Here, 13 crystals of space group P4/mmm are listed with their mean nearest-neighbour distance and formation energy. Each value was computed with r2SCAN in VASP.

```json
[
  {"crystal": "AgSbTe2", "mean nearest-neighbour distance (Å)": 3.027, "formation energy (eV/atom)": -0.0425},
  {"crystal": "NiRuGe2", "mean nearest-neighbour distance (Å)": 2.559, "formation energy (eV/atom)": -0.0650},
  {"crystal": "Al2TeS", "mean nearest-neighbour distance (Å)": 2.776, "formation energy (eV/atom)": -0.2685},
  {"crystal": "CdPtS2", "mean nearest-neighbour distance (Å)": 2.606, "formation energy (eV/atom)": -0.2826},
  {"crystal": "GaPt6Pb", "mean nearest-neighbour distance (Å)": 2.761, "formation energy (eV/atom)": -0.2984},
  {"crystal": "NbAl6Mo", "mean nearest-neighbour distance (Å)": 2.692, "formation energy (eV/atom)": -0.3979},
  {"crystal": "Al5Ni4Pt", "mean nearest-neighbour distance (Å)": 2.499, "formation energy (eV/atom)": -0.7520},
  {"crystal": "Mg2ZnCdS4", "mean nearest-neighbour distance (Å)": 2.625, "formation energy (eV/atom)": -1.1488},
  {"crystal": "Mg3ZnS4", "mean nearest-neighbour distance (Å)": 2.558, "formation energy (eV/atom)": -1.4237},
  {"crystal": "SrAgO2", "mean nearest-neighbour distance (Å)": 2.249, "formation energy (eV/atom)": -1.7021},
  {"crystal": "Ba3Nb2SnO9", "mean nearest-neighbour distance (Å)": 2.220, "formation energy (eV/atom)": -2.9382},
  {"crystal": "Y2TiAlO6", "mean nearest-neighbour distance (Å)": 2.017, "formation energy (eV/atom)": -3.4010},
  {"crystal": "Ca2ZrHfO6", "mean nearest-neighbour distance (Å)": 2.208, "formation energy (eV/atom)": -3.5200}
]
```

Crystals with a larger mean nearest-neighbour distance tend to have a higher formation energy as well. This is a general trend and not a strict rule. One exception can be seen when GaPt6Pb is compared with NiRuGe2. GaPt6Pb has the larger mean nearest-neighbour distance, 2.761 Å against 2.559 Å. But its formation energy is lower, -0.2984 eV/atom against -0.0650 eV/atom. The highest formation energy in the table belongs to AgSbTe2 (-0.0425 eV/atom). The lowest formation energy belongs to Ca2ZrHfO6 (-3.5200 eV/atom). A mean formation energy of -2.8903 eV/atom is found for the 4 crystals that contain oxygen. The remaining crystals give a mean of -0.5199 eV/atom.